## Calculated lattice parameter b, bulk modulus and density of crystals of space group P2/m that contain nitrogen

We calculated the lattice parameter b, bulk modulus and density of 7 crystals of space group P2/m that contain nitrogen with PET-OMat-S, using UPET, and collected the results in the table.

```
crystal	b (Å)	bulk modulus (GPa)	density (g/cm³)
Sc7GaN8	3.1757	193.6	4.54
HfTiNbRuN4	3.1567	267.0	9.31
ScAlIn2N4	3.2008	180.4	6.43
VCrW2N4	2.7901	332.9	11.65
Y6ScInN8	3.4249	156.9	5.92
YScAl2N4	3.1393	200.9	4.69
WMo3N4	2.8401	347.9	10.87
```

In most cases a crystal with a larger lattice parameter b than another has a lower bulk modulus. An exception is HfTiNbRuN4: its lattice parameter b is larger than that of YScAl2N4 (3.1567 Å against 3.1393 Å), yet its bulk modulus is higher (267.0 GPa against 200.9 GPa).